**Computed minimum direct gaps in crystals that contain barium**

Below are 9 crystals that contain barium. Their minimum direct gaps come from LAK calculations run in VASP. These values rest on structures relaxed earlier with r2SCAN. The mean atomic mass needs no calculation of the crystal. It is fixed by the chemical formula.

```
crystal               mean atomic mass (u)  minimum direct gap (eV)
Ba2TiPbO6 (P4/mmm)                    62.6                    0.923
BaCd2P2 (P-3m1)                       84.8                    1.677
Ba3PtO4 (I4/mmm)                      83.9                    2.284
Ba4CaSn5O15 (P4/mmm)                  56.9                    2.824
BaMgTe2O7 (Ama2)                      48.1                    2.991
BaHfTi2O7 (Imma)                      47.6                    3.117
BaZrAl2O6 (I-42m)                     37.9                    3.457
Ba2TiSnO6 (Fm-3m)                     53.7                    3.655
BaCSNCl (P2_1/m)                      46.2                    4.728
```

Of the crystals in the table, BaCSNCl has the largest minimum direct gap, 4.728 eV, and Ba2TiPbO6 the smallest, 0.923 eV. In most cases a crystal whose minimum direct gap is larger than another's has a mean atomic mass that is lower. One case against the tendency: Ba2TiSnO6 has a minimum direct gap of 3.655 eV and BaHfTi2O7 one of 3.117 eV, but the mean atomic mass of Ba2TiSnO6 (53.7 u) is higher than that of BaHfTi2O7 (47.6 u).